Crystals that contain strontium compared by longitudinal speed of sound and shear modulus

This table summarises the longitudinal speed of sound and shear modulus of 7 crystals that contain strontium. The values are not measured but were calculated with PET-OMat-S in UPET 0.3.1.

| crystal | longitudinal speed of sound (km/s) | shear modulus (GPa) |
|---|---|---|
| SrCaTi2O6 (Fm-3m) | 8.377 | 105 |
| Sr2VSbO6 (Fm-3m) | 6.483 | 65 |
| SrRuO3 (cubic perovskite) | 6.064 | 61 |
| SrMn2O4 (I4_1/a) | 5.672 | 38 |
| Ba3SrO4 (Pm-3m) | 4.664 | 38 |
| SrClF (P4/nmm) | 4.503 | 23 |
| SrTiNi2Sb2 (R3m) | 4.462 | 42 |

SrCaTi2O6 stands at the upper end of the range, with a shear modulus of 105 GPa, and SrClF at the lower end, with 23 GPa. The table shows a broad tendency for the shear modulus to follow the longitudinal speed of sound: where the longitudinal speed of sound is higher, the shear modulus is usually higher too. One departure concerns SrMn2O4 and SrTiNi2Sb2. With a longitudinal speed of sound of 5.672 km/s, SrMn2O4 exceeds SrTiNi2Sb2 (4.462 km/s), while its shear modulus, at 38 GPa, is lower than that of SrTiNi2Sb2, at 42 GPa.